### Minimum direct gap and mean nearest-neighbour distance across crystals that contain lead

For this table we took 10 crystals that contain lead and ran r2SCAN+rVV10 calculations in VASP to get their minimum direct gap and mean nearest-neighbour distance. The mean atomic mass column came from the formulas, not from the calculations.

```
crystal      structure  minimum direct gap (eV)  mean nearest-neighbour distance (Å)  mean atomic mass (u)
Pb2TeSe         P4/mmm                    0.324                                3.164                 155.2
PbBr2        CdI2 type                    2.877                                3.045                 122.3
PbBr2             Cmce                    2.934                                3.038                 122.3
PbBr2             P3m1                    2.888                                3.044                 122.3
PbO        zinc blende                    0.719                                2.417                 111.6
PbBr4            P-43m                    0.645                                2.559                 105.4
CdPbO2            P4mm                    1.877                                2.248                  87.9
PbSnS3             R3m                    0.797                                2.621                  84.4
BaSn2PbO6       P4/mmm                    2.763                                2.206                  67.8
MgPbO2          P4/nmm                    2.267                                2.146                  65.9
```

There was a rough trend: a higher mean atomic mass tended to come with a larger mean nearest-neighbour distance. One exception was PbO against PbSnS3. PbO had the higher mean atomic mass (111.6 u against 84.4 u), yet its mean nearest-neighbour distance was smaller, 2.417 Å against 2.621 Å. Looking down the mean nearest-neighbour distance column, Pb2TeSe came out on top with 3.164 Å, while MgPbO2 was at the other end with 2.146 Å.